Using VASP, the mean nearest-neighbour distance, band gap and density were calculated at the r2SCAN+rVV10 level for 9 crystals that contain strontium, and the values are summarised in the following table.

```
crystal    structure  mean nearest-neighbour distance (Å)  band gap (eV)  density (g/cm³)
SrHfO3        P4/mbm                                 2.18            4.3             7.71
Sr2ZrPbO6       Pmm2                                 2.19            1.3             6.45
SrSn3O4           Cm                                 2.15            0.9             6.05
BaSrZr2O6     P4/mmm                                 2.25            3.8             5.77
SrFeO2        P4/mmm                                 2.13            0.0             5.41
SrSnBr2O2       P4mm                                 2.51            0.2             5.37
Sr2ZrTiO6       Pmm2                                 2.10            2.8             5.17
SrTiO3           R3m                                 2.09            2.3             5.11
SrCaZr2O6     P4/mmm                                 2.23            3.9             4.81
```

Within this set, the mean nearest-neighbour distance does not vary with the band gap in any systematic way. Averaged over the 4 crystals that contain zirconium, the band gap is 2.9 eV. For the other crystals the mean is 1.5 eV.